**Crystals that contain vanadium: mean nearest-neighbour distance and minimum direct gap**

The calculations used rSCAN as implemented in VASP 6.6.1. They were carried out for 11 crystals that contain vanadium. The table gives the resulting mean nearest-neighbour distance and minimum direct gap.

```
crystal      structure  mean nearest-neighbour distance (Å)  minimum direct gap (eV)
VGaO4             Cmmm                                1.874                    0.669
NbVAg2O6         Fm-3m                                2.058                    0.590
VCoSi     half-Heusler                                2.328                    1.333
Ta3VN4O4            Cm                                1.892                    1.557
K2NbVO6          Fm-3m                                2.079                    0.809
Li2NbVO6         Fm-3m                                2.036                    0.835
VAlO4             Cmmm                                1.861                    0.447
Na2NbVO6         Fm-3m                                2.046                    0.829
VIrSi     half-Heusler                                2.474                    1.235
Rb2NbVO6         Fm-3m                                2.108                    0.817
VMnAlCo          F-43m                                2.461                    0.485
```

The mean nearest-neighbour distance and the minimum direct gap show no clear relation in this table.